### Crystals that contain osmium: mean nearest-neighbour distance and Debye temperature

Listed are 15 crystals that contain osmium. For each, mean nearest-neighbour distance and Debye temperature were calculated with PBE, using VASP 6.6.1.

```
crystal       structure  mean nearest-neighbour distance (Å)  elastic Debye temperature (K)
Zr2CuOs          P4/mmm                                2.838                         305.67
Ta2OsW          Heusler                                2.781                         349.69
Ta2OsMo         Heusler                                2.775                         372.95
Ta2VOs          Heusler                                2.744                         329.85
Pt2Os              Immm                                2.726                         332.60
TiOsTe     half-Heusler                                2.672                         299.57
OsAs2              Pnnm                                2.468                         421.50
RuOsAs4            P2/m                                2.467                         438.69
OsAsP            Pmn2_1                                2.363                         474.17
OsS2               Pa-3                                2.304                         514.61
OsP2               Pnnm                                2.289                         547.21
MgOsO3             R-3c                                1.981                         420.10
LiMgOs2O6           R32                                1.959                         457.00
Ca2OsH6           Fm-3m                                1.912                         438.69
OsO3          ReO3 type                                1.887                         554.74
```

A higher Debye temperature mostly goes with a smaller mean nearest-neighbour distance. One exception: Debye temperature is 349.69 K for Ta2OsW and 299.57 K for TiOsTe, while mean nearest-neighbour distance is 2.781 Å for Ta2OsW and 2.672 Å for TiOsTe, so the mean nearest-neighbour distance of Ta2OsW is larger despite its higher Debye temperature.

A further exception is OsS2, which has the higher Debye temperature (514.61 K against 438.69 K for Ca2OsH6), yet its mean nearest-neighbour distance is larger than that of Ca2OsH6 (2.304 Å against 1.912 Å). The highest Debye temperature in the table is that of OsO3 (554.74 K), the lowest that of TiOsTe (299.57 K). For the 3 entries that contain tantalum, the mean Debye temperature is 350.83 K. It is 433.71 K for all other entries.